# A table of in-plane Young's modulus and band gap for sheets that contain tin

Here we present in-plane Young's modulus and band gap for 6 sheets that contain tin, all calculated with PBE in CP2K.

```
crystal    in-plane Young's modulus (N/m)  band gap (eV)
CdSnO2                               19.6            1.8
SnTeS                                20.7            0.0
SnTe2                                30.4            0.0
ZrSnSe4                              44.8            0.0
ZrSnS4                               58.0            0.2
SnBiSbSe4                            84.3            0.6
```

Across these crystals, the in-plane Young's modulus gives little guide to the band gap.